The data set covers 12 crystals that contain aluminium. Their densities are computed values, from PBE calculations run in VASP. The column giving mean atomic mass is obtained from each formula and is not an outcome of the calculations.

```json
[
  {"crystal": "Ba2AlO", "structure": "P4/mmm", "density (g/cm³)": 5.0, "mean atomic mass (u)": 79},
  {"crystal": "Ta2AlF3", "structure": "P-62m", "density (g/cm³)": 8.0, "mean atomic mass (u)": 74},
  {"crystal": "Al3Te2", "structure": "R-3m", "density (g/cm³)": 4.6, "mean atomic mass (u)": 67},
  {"crystal": "AlMo3C", "structure": "P-4m2", "density (g/cm³)": 7.5, "mean atomic mass (u)": 65},
  {"crystal": "Al4RuGe", "structure": "P6/mmm", "density (g/cm³)": 4.9, "mean atomic mass (u)": 47},
  {"crystal": "TiAl6Ni5", "structure": "P4/mmm", "density (g/cm³)": 5.4, "mean atomic mass (u)": 42},
  {"crystal": "AlGaN", "structure": "P4/mmm", "density (g/cm³)": 3.3, "mean atomic mass (u)": 37},
  {"crystal": "SrAl2O2", "structure": "P6/mmm", "density (g/cm³)": 3.6, "mean atomic mass (u)": 35},
  {"crystal": "TiAl3", "structure": "Cm", "density (g/cm³)": 3.3, "mean atomic mass (u)": 32},
  {"crystal": "Ca2Al2O", "structure": "P4mm", "density (g/cm³)": 1.9, "mean atomic mass (u)": 30},
  {"crystal": "Al5BP6", "structure": "P31m", "density (g/cm³)": 2.4, "mean atomic mass (u)": 28},
  {"crystal": "Al3C2", "structure": "R-3m", "density (g/cm³)": 3.0, "mean atomic mass (u)": 21}
]
```

In most cases, the entries with a higher mean atomic mass are also those with a higher density. The trend does not hold for Al3Te2 and TiAl6Ni5. Although Al3Te2 has the higher mean atomic mass of the two (67 u versus 42 u), its density of 4.6 g/cm³ is lower than that of TiAl6Ni5 (5.4 g/cm³). The volume per atom of Al3Te2 is 24.52 Å³, compared with 12.84 Å³ for TiAl6Ni5. That difference outweighs the heavier atoms of Al3Te2, which is why Al3Te2 ends up the less dense of the two. Ba2AlO and AlMo3C also run against the trend. At 79 u, the mean atomic mass of Ba2AlO is higher than that of AlMo3C, which is 65 u. Even so, Ba2AlO has the lower density: 5.0 g/cm³, compared with 7.5 g/cm³ for AlMo3C. Ba2AlO is less dense than AlMo3C although its atoms are heavier, because they take up more room: 26.52 Å³ per atom against 14.38 Å³. Ta2AlF3 has the highest density of all entries, at 8.0 g/cm³. At the other end is Ca2Al2O, with 1.9 g/cm³.